**Values of volume per atom and density for a set of crystals that contain oxygen**

We calculated the volume per atom and density of 9 crystals that contain oxygen with PBE in VASP. The results are collected in the table. The mean atomic mass comes straight from the formula. It is not an output of the calculations. With PBE, calculated volumes are usually a bit larger than measured ones, and densities a bit too low.

```
crystal   structure  volume per atom (Å³)  mean atomic mass (u)  density (g/cm³)
SnO3     Cu3Au type                  10.1                    42            6.881
Ga2GeO3      P6/mmm                  12.2                    43            5.885
Cu3O2         P-3m1                  10.3                    45            7.193
ZrSn3O8        Pmm2                  11.9                    48            6.713
Ba2TiO4      P4/mmm                  19.9                    55            4.606
Nb2SiO       P6/mmm                  15.9                    57            6.002
La2SnO4      I4/mmm                  16.6                    66            6.573
Sn2TeO3        P4mm                  19.2                    69            5.960
InCd3O         P4mm                  28.2                    94            5.512
```

For Cu3O2 the density is 7.193 g/cm³. No crystal in the table goes above that. For Ba2TiO4 it is 4.606 g/cm³, and none goes below. The density and the volume per atom tend to move in opposite directions in this table. A crystal with a higher density will most often have a smaller volume per atom. A few may break the pattern. Not every pair follows the trend. For La2SnO4 the density is 6.573 g/cm³ and the volume per atom is 16.6 Å³. For Ga2GeO3 they are 5.885 g/cm³ and 12.2 Å³. So La2SnO4 has the higher density, but its volume per atom is larger. The volume per atom of La2SnO4 is larger than that of Ga2GeO3. Still, La2SnO4 is denser. This is fully explained by mass. The mean atomic mass is 66 u for La2SnO4 and 43 u for Ga2GeO3. Compare two groups. Group one: the 4 crystals that contain tin, with a mean density of 6.532 g/cm³. Group two: the rest, with 5.840 g/cm³.